Using FLEUR and LDA (VWN), I worked out the density of states near the Fermi level and net spin moment per atom of 6 crystals that contain oxygen. The results are gathered in the table. Before these calculations, I had relaxed the crystal structures with LDA.

| crystal | structure | DOS within 0.2 eV of the Fermi level (states/eV per atom) | net moment per atom (μB) |
|---|---|---|---|
| TiMn2AuO4 | Pmmm | 0.229 | 1.2 |
| Sr2RuPbO6 | I4/m | 0.317 | 0.2 |
| Mn2CoAuO4 | Pmmm | 0.413 | 1.1 |
| Mn2NiAuO4 | Pmmm | 0.499 | 1.1 |
| Sr2RuSnO6 | I4/m | 0.503 | 0.2 |
| VMn2AuO4 | Pmmm | 0.512 | 1.3 |

I looked for a link between the density of states near the Fermi level and the net spin moment per atom in these crystals and did not find a clear one. The density of states near the Fermi level barely separates Sr2RuSnO6 (0.503 states/eV per atom) from VMn2AuO4 (0.512 states/eV per atom). The net spin moment per atom does, at 0.2 μB against 1.3 μB.